Films that contain carbon compared by surface energy and mean nearest-neighbour distance

The table below lists the surface energy and mean nearest-neighbour distance of 9 films that contain carbon, calculated with PET-OMat-S in UPET 0.3.1.

```
crystal         crystal structure    film  surface energy (J/m²)  mean nearest-neighbour distance (Å)
ZrTa2C3(001)                 Immm   9.6 Å                    3.4                                2.208
Mo2C(010)                    Pbcn  12.1 Å                    2.9                                2.076
Hf2SiC(100)                Pmn2_1   4.8 Å                    2.2                                2.225
ZrHfC2(110)                P4/mmm   7.0 Å                    1.7                                2.283
Ti5CN4(010)                  Immm   4.3 Å                    1.3                                2.060
Si2GeC(100)                Pmn2_1   3.4 Å                    0.8                                1.939
Rb4PdPtC4(010)               C2/m   8.0 Å                    0.3                                2.119
NaLiC2(100)                  Imm2   8.1 Å                    0.2                                1.817
Ge5C3(010)                     Cm   6.7 Å                    0.2                                1.854
```

Of the crystals in the table, ZrHfC2(110) has the largest mean nearest-neighbour distance, 2.283 Å, and NaLiC2(100) the smallest, 1.817 Å. On the whole, crystals with a larger mean nearest-neighbour distance also tend to have a higher surface energy, although the trend is not without exceptions. The tendency does not hold for ZrHfC2(110) and ZrTa2C3(001). With a larger mean nearest-neighbour distance (2.283 Å against 2.208 Å), ZrHfC2(110) still has a lower surface energy (1.7 J/m² against 3.4 J/m²). Another case of this kind is Rb4PdPtC4(010) set beside Ti5CN4(010): the mean nearest-neighbour distance of Rb4PdPtC4(010) is larger (2.119 Å versus 2.060 Å), whereas its surface energy is lower, 0.3 J/m² against 1.3 J/m² for Ti5CN4(010).